Computed work function, net spin moment per atom and density of states near the Fermi level for a set of films that contain iron

Listed below are the work function, net spin moment per atom and density of states near the Fermi level of 8 films that contain iron, each computed at the BLYP level with SIESTA. Structural relaxation had been carried out beforehand with PBE, and those structures were used without change.

| crystal | crystal structure | film | work function (eV) | net moment per atom (μB) | DOS within 0.2 eV of the Fermi level (states/eV per atom) |
|---|---|---|---|---|---|
| FeB(001) | Pnma | 8.0 Å | 4.199 | 0.9 | 0.63 |
| Fe4Co(110) | I4/m | 9.0 Å | 3.320 | 2.5 | 0.77 |
| Fe2CoPd(110) | P4/mmm | 7.8 Å | 4.043 | 2.0 | 0.89 |
| FeCoNi(001) | – | 12 Å, Fe at the surface | 4.408 | 1.7 | 0.91 |
| FeNi3(111) | Cu3Au type | 6.1 Å | 4.527 | 1.3 | 0.91 |
| FeCo2Ni2Pd(001) | – | 12 Å, Pd at the surface | 4.669 | 1.3 | 1.05 |
| FeCo2Ni2Mo(001) | – | 12 Å, Mo at the surface | 4.305 | 1.0 | 1.19 |
| FeCo2Ni2Ru(001) | – | 12 Å, Ru at the surface | 4.697 | 1.4 | 1.28 |

Among these crystals, the density of states near the Fermi level reached its maximum of 1.28 states/eV per atom for FeCo2Ni2Ru(001) and its minimum of 0.63 states/eV per atom for FeB(001). In most cases, a larger work function was accompanied by a higher density of states near the Fermi level. Compared with FeCo2Ni2Mo(001), FeNi3(111) had a larger work function (4.527 eV against 4.305 eV) but a lower density of states near the Fermi level (0.91 states/eV per atom against 1.19 states/eV per atom), contrary to the trend. Averaged over the 5 crystals that contain nickel, the density of states near the Fermi level was 1.07 states/eV per atom, whereas the average over the rest was 0.76 states/eV per atom.